# The band gap, surface energy and mean nearest-neighbour distance of films with (001) faces that contain oxygen

In this example, VASP and PBEsol were used to calculate the band gap, surface energy and mean nearest-neighbour distance for 12 films with (001) faces that contain oxygen, and the results are collected in the table below.

| crystal | crystal structure | film | band gap (eV) | surface energy (J/m²) | mean nearest-neighbour distance (Å) |
|---|---|---|---|---|---|
| CsO2(001) | I4/mmm | 17.9 Å | 0.000 | 0.114 | 1.85 |
| NaReO4(001) | I4_1/a | 11.5 Å | 3.445 | 0.187 | 1.87 |
| BaO(001) | rock salt | 8.4 Å | 2.076 | 0.408 | 2.68 |
| MnO(001) | rock salt | 17.4 Å | 0.000 | 0.633 | 2.16 |
| ZnSiO3(001) | C2/m | 11.0 Å | 2.871 | 0.773 | 1.77 |
| ScInO3(001) | C2/m | 13.1 Å | 2.791 | 0.796 | 2.08 |
| SnO2(001) | Fd-3m | 11.2 Å | 1.141 | 0.946 | 2.08 |
| MgO(001) | rock salt | 8.4 Å | 3.633 | 1.026 | 2.10 |
| ScTaO4(001) | P2/c | 10.2 Å | 3.292 | 1.439 | 1.93 |
| ScGaO3(001) | Pnma | 7.5 Å | 2.875 | 1.514 | 1.96 |
| ZrHfO4(001) | P2_1 | 5.2 Å | 2.984 | 2.200 | 1.98 |
| Ta2CoO6(001) | P4_2/mnm | 18.0 Å | 0.000 | 2.292 | 1.94 |

In this set of crystals, the band gap does not tell us much about the surface energy. The two show no clear connection.